Each row holds one of 8 films with (11-20) faces, together with its electron affinity, ionisation energy and band gap. The values come from LDA calculations run in PySCF. For the crystal structures, a prior relaxation with r2SCAN was used.

\begin{tabular}{lrrrrr}
\hline
crystal & crystal structure & film & electron affinity (eV) & ionisation energy (eV) & band gap (eV) \\
\hline
GeTe(11-20) & R3m & 6.3 Å & 4.65 & 5.30 & 0.649 \\
PdTeSe(11-20) & P3m1 & 3.9 Å & 4.24 & 4.78 & 0.545 \\
InBiTe2(11-20) & R-3m & 9.0 Å & 4.16 & 4.42 & 0.255 \\
In4CdSb4S(11-20) & R3m & 4.5 Å & 3.91 & 5.10 & 1.191 \\
Cd2TeSe(11-20) & P3m1 & 4.4 Å & 3.77 & 5.94 & 2.173 \\
KInS2(11-20) & R-3m & 7.8 Å & 3.07 & 5.27 & 2.207 \\
Ba2TlPCl2(11-20) & P-6m2 & 8.9 Å & 2.72 & 3.11 & 0.394 \\
KBiS2(11-20) & R-3m & 8.2 Å & 2.67 & 4.54 & 1.877 \\
\hline
\end{tabular}

As a tendency, ionisation energy and band gap rise together. Entries with a higher ionisation energy generally show a larger band gap. Against this tendency, GeTe(11-20) has a higher ionisation energy than KBiS2(11-20) (5.30 eV against 4.54 eV) but a smaller band gap (0.649 eV against 1.877 eV).

Similar ionisation energy (5.30 eV for GeTe(11-20), 5.27 eV for KInS2(11-20)) goes here with a clearly different band gap (0.649 eV and 2.207 eV). The highest ionisation energy in the table belongs to Cd2TeSe(11-20), at 5.94 eV, and the lowest to Ba2TlPCl2(11-20), at 3.11 eV.